**Worked example: band gaps of crystals that contain zinc**

In this example, 12 crystals that contain zinc are compared. Their band gaps were calculated with PBE, using GPAW 26.7.0 with local orbitals. Before these calculations, the crystal structures had been relaxed with r2SCAN. No calculation is needed for the mean atomic mass, since it follows from the formula of each crystal.

| crystal | structure | band gap (eV) | mean atomic mass (u) |
|---|---|---|---|
| ZnHg8Te6S3 | P31m | 0.00 | 141 |
| Zn4Hg5Te6S3 | P1 | 0.00 | 118 |
| ZnCd2TeSe2 | P3m1 | 0.60 | 96 |
| CaZn2Sb2 | P-3m1 | 0.00 | 83 |
| Zn3Te2S | P3m1 | 0.47 | 81 |
| MgZn8CdSe10 | P3m1 | 0.99 | 72 |
| MgZn2Se3 | Imm2 | 1.68 | 65 |
| Mg3Zn2Cd5Se4S6 | P1 | 1.30 | 64 |
| Mg2ZnCdSe2S2 | C2/m | 0.60 | 56 |
| MgHf2ZnO6 | R3 | 4.26 | 54 |
| ZnInSiN3 | Cc | 1.62 | 42 |
| Mg4ZnSe2S3 | Imm2 | 2.45 | 42 |

In general, the mean atomic mass tends to be lower where the band gap is larger. This is a tendency, not a strict rule. The trend does not hold everywhere. Compared with Mg2ZnCdSe2S2, MgZn2Se3 has a larger band gap (1.68 eV against 0.60 eV), but its mean atomic mass is higher (65 u against 56 u). A mean band gap of 1.88 eV is found for the 6 crystals that contain magnesium, and one of 0.45 eV for all the others. The band gaps obtained here with PBE are expected to be smaller than measured ones, as is usually the case.